# Table of heat capacity at 300 K, band gap and elastic constant C44 for crystals that contain barium

The table below lists 13 crystals that contain barium. For each crystal it gives the heat capacity at 300 K, band gap and elastic constant C44. All values were calculated with PBEsol in VASP.

```
crystal	structure	isobaric heat capacity at 300 K (J/(K·mol of atoms))	band gap (eV)	C44 (GPa)
BaAgAs	P6_3/mmc	24.84	0.00	29.6
BaGe2	CdI2 type	24.61	0.00	44.5
BaCuSF	P4/nmm	24.38	1.50	39.8
BaSi2	P4_332	23.16	0.00	46.0
BaGaGeH	P3m1	19.68	0.18	43.6
BaAgBi	P6_3/mmc	25.01	0.00	23.4
BaSe3	P-42_1m	24.86	0.94	29.1
BaO	rock salt	24.14	1.86	34.2
BaICl	P4/nmm	25.49	3.44	13.0
BaHI	P4/nmm	20.30	2.42	18.9
BaMg2Si2	I4/mmm	23.63	0.00	51.8
BaPdAs	P-6m2	25.01	0.00	25.2
BaMg2	P6_3/mmc	25.39	0.00	13.2
```

The elastic constant C44 and the heat capacity at 300 K tend to move in opposite directions. Where the elastic constant C44 is higher, the heat capacity at 300 K is usually lower. A few crystals may not follow this. Here is one exception. The elastic constant C44 of BaGe2 is 44.5 GPa, and that of BaHI is 18.9 GPa. So BaGe2 has the higher elastic constant C44. But the heat capacity at 300 K of BaGe2 is higher: 24.61 J/(K·mol of atoms), compared with 20.30 J/(K·mol of atoms) for BaHI. The heat capacity at 300 K is highest for BaICl. Its value is 25.49 J/(K·mol of atoms). The heat capacity at 300 K is lowest for BaGaGeH. Its value is 19.68 J/(K·mol of atoms).